Comparing crystals of three elements by band gap and effective hole mass

The following table holds results for 12 crystals of three elements, namely their band gap and effective hole mass. These were computed with r2SCAN in VASP 6.6.1. The calculations start from structures that were relaxed earlier with PBE.

| crystal | band gap (eV) | hole mass (mₑ) |
|---|---|---|
| LaTaO4 (P-4m2) | 2.388 | 8.4 |
| SiGe3O8 (C2) | 4.217 | 2.9 |
| ScInO3 (R3c) | 3.254 | 2.0 |
| AgAu3S2 (C2/m) | 0.477 | 1.6 |
| HfGe3O8 (Immm) | 1.940 | 1.6 |
| Mg2Zn3O5 (I-4m2) | 2.010 | 1.0 |
| ScInO3 (R-3c) | 2.407 | 0.8 |
| TiBi2S6 (Fdd2) | 1.357 | 0.8 |
| Mg5SeS4 (R3m) | 3.293 | 0.8 |
| NbTl3Se4 (I-43m) | 2.367 | 0.7 |
| Mg3ZnSe4 (Cm) | 2.595 | 0.5 |
| GaAl3As4 (P-43m) | 1.375 | 0.2 |

The two ends of the effective hole mass column are LaTaO4, whose value of 8.4 mₑ is the largest, and GaAl3As4, whose value of 0.2 mₑ is the smallest. For these crystals, the effective hole mass does not follow the band gap in any clear way. Among the crystals, 6 contain oxygen. Their mean effective hole mass is 2.8 mₑ, compared with 0.8 mₑ for the remaining ones. Compare LaTaO4 and ScInO3 (R-3c): the band gap is nearly equal (2.388 eV and 2.407 eV), yet the effective hole mass differs clearly (8.4 mₑ and 0.8 mₑ).